Computed Fermi velocity and volume per atom, crystals that contain nitrogen

This table collects Fermi velocity and volume per atom for 9 crystals that contain nitrogen, all obtained from PBE calculations in SIESTA 5.4.2.

| crystal | mean Fermi velocity (×10⁵ m/s) | volume per atom (Å³) |
|---|---|---|
| NbCrN2 (Pmm2) | 2.60 | 9.61 |
| Zr2TeN (Pmm2) | 2.87 | 18.70 |
| VMoN2 (Imm2) | 3.90 | 9.47 |
| HfTiN2 (R3m) | 4.66 | 13.51 |
| NiN (zinc blende) | 4.75 | 10.11 |
| ZnSiN2 (P-6m2) | 4.83 | 11.90 |
| WMoN2 (Pmm2) | 5.34 | 10.32 |
| ZrWN (P3m1) | 6.15 | 14.15 |
| BP2N (Pmm2) | 6.21 | 10.83 |

The data give no clear link between the Fermi velocity and the volume per atom.